### Calculated values of lattice parameter b and Poisson's ratio: crystals of space group P-1 that contain oxygen

Calculated lattice parameter b and Poisson's ratio are given below for 10 crystals of space group P-1 that contain oxygen. All values were obtained with MACE-MPA-0 using MACE.

| crystal | b (Å) | Poisson's ratio |
|---|---|---|
| MgZnH4Se2O10 | 5.467 | 0.287 |
| ZrSi2GeO8 | 5.260 | 0.252 |
| Li4SnO4 | 5.394 | 0.271 |
| Li3InMo2As2O14 | 5.592 | 0.285 |
| LaB2BrO4 | 6.695 | 0.284 |
| ZrHf3O8 | 7.329 | 0.309 |
| NiPdH4S2O10 | 5.326 | 0.261 |
| Rb4GeO4 | 7.129 | 0.368 |
| HfSi2GeO8 | 5.254 | 0.250 |
| TiSi2GeO8 | 5.194 | 0.232 |

The lattice parameter b and the Poisson's ratio tend to go up and down together across the table. Compare MgZnH4Se2O10 and LaB2BrO4: the Poisson's ratio is higher for MgZnH4Se2O10 (0.287 as opposed to 0.284), yet the lattice parameter b of MgZnH4Se2O10 is smaller, at 5.467 Å against 6.695 Å. The 3 crystals that contain silicon have a mean Poisson's ratio of 0.245. For the remainder the mean is 0.295.